I calculated the electron affinity and minimum direct gap of 13 films that contain aluminium with PBE, using VASP 6.6.1, and the table lists the results.

| crystal | crystal structure | film | electron affinity (eV) | minimum direct gap (eV) |
|---|---|---|---|---|
| AlGaCu2O4(010) | C2/m | 5.9 Å | 3.89 | 1.0 |
| Al5P3N2(11-20) | R3m | 5.4 Å | 4.58 | 0.7 |
| AlGa5P6(010) | Cm | 17.5 Å | 4.25 | 1.5 |
| Al2GaIn2As5(010) | Cm | 6.3 Å | 4.65 | 0.8 |
| AlInO3(001) | C2/m | 11.7 Å | 5.43 | 0.9 |
| AlIn4As3P2(11-20) | R3m | 6.4 Å | 4.51 | 0.8 |
| AlGa4Sb5(11-20) | R3m | 8.8 Å | 3.98 | 0.9 |
| Al4BiSbAs2(11-20) | R3m | 4.3 Å | 3.59 | 1.7 |
| AlAuC2N4(010) | C2/m | 6.3 Å | 2.65 | 3.6 |
| Al4SiO8(001) | C2/m | 14.8 Å | 3.97 | 2.5 |
| AlP(110) | zinc blende | 15.6 Å | 4.45 | 1.7 |
| InAlN2(11-20) | R3m | 10.0 Å | 4.34 | 0.9 |
| Al2CuAgO4(11-20) | P-6m2 | 4.4 Å | 3.65 | 1.0 |

A larger minimum direct gap mostly goes with a smaller electron affinity in this table. AlP(110) has a larger minimum direct gap than AlGaCu2O4(010) (1.7 eV against 1.0 eV), yet its electron affinity is larger: 4.45 eV against 3.89 eV. I also find the tendency broken by AlInO3(001) and AlIn4As3P2(11-20). The minimum direct gap of AlInO3(001) is larger, 0.9 eV compared with 0.8 eV for AlIn4As3P2(11-20), but its electron affinity is larger, at 5.43 eV against 4.51 eV. No crystal here exceeds the minimum direct gap of AlAuC2N4(010), which is 3.6 eV, and none falls below that of Al5P3N2(11-20), which is 0.7 eV.